For 8 crystals that contain scandium, the formation energy, volume per atom and density were calculated with SevenNet-0+D3(BJ), using SevenNet. The results are given in the following table. The column for the mean atomic mass was determined by the formula of each compound, not by the calculations.

| crystal | structure | mean atomic mass (u) | formation energy (eV/atom) | volume per atom (Å³) | density (g/cm³) |
|---|---|---|---|---|---|
| Sc2AlInN4 | Pmma | 36 | −1.2833 | 10.98 | 5.439 |
| Sc4InN5 | Immm | 36 | −1.6824 | 11.44 | 5.293 |
| Sc5InN6 | C2/m | 35 | −1.7691 | 11.35 | 5.167 |
| Sc5GaN6 | C2/m | 32 | −1.8131 | 10.90 | 4.807 |
| Sc5AlN6 | C2/m | 28 | −1.9694 | 10.68 | 4.349 |
| ScAl2GaO6 | R3 | 26 | −2.9383 | 9.56 | 4.596 |
| KScTi2O6 | Amm2 | 28 | −2.9945 | 11.87 | 3.858 |
| YScO3 | C2/m | 36 | −3.5668 | 13.55 | 4.457 |

Crystals with a higher formation energy generally also had a higher density. This did not hold for Sc5AlN6 and ScAl2GaO6. The formation energy of Sc5AlN6, −1.9694 eV/atom, exceeded that of ScAl2GaO6, −2.9383 eV/atom, but the density of Sc5AlN6 was lower, at 4.349 g/cm³ against 4.596 g/cm³. Of the crystals in the table, Sc2AlInN4 had the highest formation energy, at −1.2833 eV/atom, and YScO3 the lowest, at −3.5668 eV/atom. The series Sc5AlN6 −1.9694 eV/atom, Sc5GaN6 −1.8131 eV/atom, Sc5InN6 −1.7691 eV/atom showed a formation energy that rose with each step down the group.